For 10 crystals of space group P3m1, the table gives the mean nearest-neighbour distance, formation energy and density calculated with SevenNet-0 in SevenNet. The column for mean atomic mass is derived from the formula alone.

| crystal | mean nearest-neighbour distance (Å) | mean atomic mass (u) | formation energy (eV/atom) | density (g/cm³) |
|---|---|---|---|---|
| ZnBeO2 | 1.760 | 26.60 | −1.966 | 4.59 |
| SiGe3O8 | 1.677 | 31.16 | −1.857 | 2.57 |
| Mg3CdO4 | 2.014 | 31.17 | −2.216 | 3.87 |
| AlBAsN | 1.784 | 31.68 | −0.543 | 4.17 |
| Al3CoCu | 2.428 | 40.69 | −0.424 | 4.77 |
| SrLiLaNb3O9 | 2.140 | 43.75 | −2.679 | 5.40 |
| MnZn4S5 | 2.364 | 47.68 | −0.757 | 3.84 |
| MgMn5Se3S3 | 2.483 | 52.67 | −0.589 | 3.57 |
| Cd3Se2S | 2.629 | 87.87 | −0.629 | 5.08 |
| RhIr2Mo | 2.729 | 145.82 | −0.141 | 16.37 |

In most cases, the crystals whose mean atomic mass is higher also have a larger mean nearest-neighbour distance. Against the tendency, SiGe3O8 has a higher mean atomic mass than ZnBeO2 (31.16 u against 26.60 u) and still a mean nearest-neighbour distance that is smaller, 1.677 Å against 1.760 Å. Some of these crystals exist only on paper, and calculations like these cannot show whether all of them can be made.